For 16 point defects in crystals that contain titanium, the table gives the density of states near the Fermi level and change in volume per atom as calculated with PBE in VASP.

| crystal | crystal structure | defect | DOS within 0.4 eV of the Fermi level (states/eV per atom) | change in volume (%) |
|---|---|---|---|---|
| LiTiO2 | P4/mmm | N-doped, cell of 32 atoms | 0.27 | 0.210 |
| TiSi2 | Cmcm | 4.17% Ga, +1.5% biaxial strain in the (010) plane | 0.30 | 0.227 |
| TiWCN | P3m1 | 11.1% Ta | 0.32 | 0.538 |
| Hf2Ti3CN4 | R3m | 8.33% B | 0.32 | 1.250 |
| ZrTiN2 | R-3m | Sn-doped, cell of 28 atoms | 0.37 | 2.542 |
| ZrHfTi2Si4 | Pm | 6.25% In | 0.40 | 2.134 |
| TiSi | Pnma | 12.5% Ta | 0.42 | 0.279 |
| TiNbCN | R3m | 25% Cl | 0.44 | 6.712 |
| TiPdSi2 | P2_1/m | 6.25% Sn | 0.47 | 2.245 |
| Ti4VCN4 | R3m | 25% O | 0.51 | 2.152 |
| TiAl4W | I-4m2 | Nb-doped, cell of 24 atoms | 0.57 | 0.372 |
| Ti2SiGe | Pmmm | 25% Al | 0.66 | 0.580 |
| Ti2CoNiSi2 | Pmn2_1 | 12.5% Hf | 0.70 | 1.478 |
| Ti2PBr | P-6m2 | 25% Se, +2% biaxial strain in the (0001) plane | 0.85 | -2.016 |
| Ti12AlIn3N4 | Im-3m | 12.5% C | 0.99 | 0.388 |
| Ti3Ir | Pm-3n | Ni-doped, cell of 32 atoms | 1.33 | -0.465 |

Across the table, change in volume per atom and density of states near the Fermi level vary without a clear pattern between them.